## Minimum direct gap, ionisation energy and electron affinity of films with (111) faces

Calculations with HSE06@PBE in GPAW provided the minimum direct gap, ionisation energy and electron affinity of the 12 films with (111) faces in the table. Structural relaxation was carried out beforehand with PBEsol.

```
crystal,crystal structure,film,minimum direct gap (eV),ionisation energy (eV),electron affinity (eV)
Na4Ag2S3(111),–,"11 Å, Ag at the surface",1.81,6.1,4.30
Si4F(111),–,"13 Å, H-capped, F at the surface",2.23,6.9,5.45
Si4Cl(111),–,"13 Å, H-capped, Cl at the surface",2.33,6.0,4.55
Na2Te(111),antifluorite,8.4 Å,2.92,4.6,1.73
Na2S(111),–,"11 Å, Na at the surface",3.37,4.8,1.42
Cs2TeCl6(111),Fm-3m,12.1 Å,3.64,6.6,3.06
SnF2(111),fluorite,10.0 Å,4.32,6.5,2.33
PbF2(111),fluorite,17.0 Å,5.65,7.6,2.08
Cs2HfCl6(111),Fm-3m,17.9 Å,5.82,7.8,1.97
CaBrCl(111),–,"8 Å, Br at the surface",6.48,8.3,2.04
CaClF(111),–,"8 Å, F at the surface",6.67,7.7,1.30
SrF2(111),fluorite,10.0 Å,8.49,9.5,1.07
```

The largest electron affinity in the table is found for Si4F(111), with 5.45 eV. The smallest electron affinity is that of SrF2(111), with 1.07 eV. In general, the minimum direct gap is smaller where the electron affinity is larger. Although the electron affinity of SnF2(111) (2.33 eV) is larger than that of Na2Te(111) (1.73 eV), the minimum direct gap of SnF2(111) (4.32 eV) is larger than that of Na2Te(111) (2.92 eV).